Listed below are the density of states near the Fermi level and work function of 6 sheets that contain vanadium, as calculated using PBE and the GPAW code. The structures entering these calculations had been optimized with PBE+D3(BJ).

| crystal | form | DOS within 0.2 eV of the Fermi level (states/eV per atom) | work function (eV) |
|---|---|---|---|
| VMn3O8 | 2 layers | 0.28 | 6.71 |
| VSn2S6 | single layer | 0.37 | 5.94 |
| HfVSe4 | 2 layers | 0.44 | 5.37 |
| VSbSe4 | single layer | 0.66 | 5.25 |
| VS2 | 3 layers | 0.69 | 5.51 |
| VSe2 | 2 layers | 0.71 | 4.97 |

Crystals with a higher density of states near the Fermi level tend to have a smaller work function. An exception is VS2: its density of states near the Fermi level (0.69 states/eV per atom) is higher than that of HfVSe4 (0.44 states/eV per atom), yet its work function (5.51 eV) is larger than that of HfVSe4 (5.37 eV). Among the crystals considered, VSe2 has the highest density of states near the Fermi level (0.71 states/eV per atom) and VMn3O8 the lowest (0.28 states/eV per atom).